Calculated density of states near the Fermi level and distance to the site's neighbours of point defects in crystals that contain molybdenum

For this screening we calculated the density of states near the Fermi level and distance to the site's neighbours of 14 point defects in crystals that contain molybdenum using PBE+D3(BJ) as implemented in VASP 6.6.1, and the results are collected in the table.

| crystal | crystal structure | defect | DOS within 0.4 eV of the Fermi level (states/eV per atom) | mean distance to neighbours (Å) |
|---|---|---|---|---|
| WMoTe4 | P2_1/m | 6.25% Sb | 0.3 | 2.8143 |
| TaMoSe4 | P-3m1 | P-doped, cell of 36 atoms | 0.4 | 2.4405 |
| TiMoTe2S2 | P-6m2 | Sb-doped, cell of 24 atoms | 0.6 | 2.7943 |
| ReMoTeS3 | P3m1 | 16.7% Cl | 0.5 | 2.5783 |
| NbW2MoS8 | P-6m2 | Sb-doped, cell of 36 atoms | 0.3 | 2.6014 |
| TaMoSe3S | P3m1 | P-doped, cell of 24 atoms | 0.5 | 2.4423 |
| VW2MoS8 | Pmm2 | Sb-doped, cell of 24 atoms | 0.4 | 2.5444 |
| ZrMoS4 | P-6m2 | P-doped, cell of 24 atoms | 0.3 | 2.4537 |
| NbMoSe4 | P-6m2 | 6.25% As | 0.4 | 2.5799 |
| W3MoTe5Se3 | Pm | As-doped, cell of 24 atoms | 0.3 | 2.5997 |
| VMoSe3S | P3m1 | 8.33% P, −1% biaxial strain in the (0001) plane | 0.5 | 2.4003 |
| TiMoSe2S2 | P-6m2 | Sb-doped, cell of 24 atoms | 0.3 | 2.5886 |
| VMo3S8 | Pmm2 | Re-doped, cell of 24 atoms | 0.3 | 2.3892 |
| TiMoSe4 | P-6m2 | 25% As | 0.7 | 2.5300 |

We see no clear connection between the distance to the site's neighbours and the density of states near the Fermi level across these crystals. A nearly equal distance to the site's neighbours, 2.5444 Å for Sb-doped VW2MoS8 and 2.5300 Å for TiMoSe4 with 25% As, does not mean a similar density of states near the Fermi level: here it is 0.4 states/eV per atom against 0.7 states/eV per atom.

Averaged over the 4 crystals that contain tellurium, the distance to the site's neighbours is 2.6966 Å. For the others it is 2.4970 Å. WMoTe4 with 6.25% Sb stands out with the largest distance to the site's neighbours in the table (2.8143 Å), and Re-doped VMo3S8 has the smallest distance to the site's neighbours (2.3892 Å).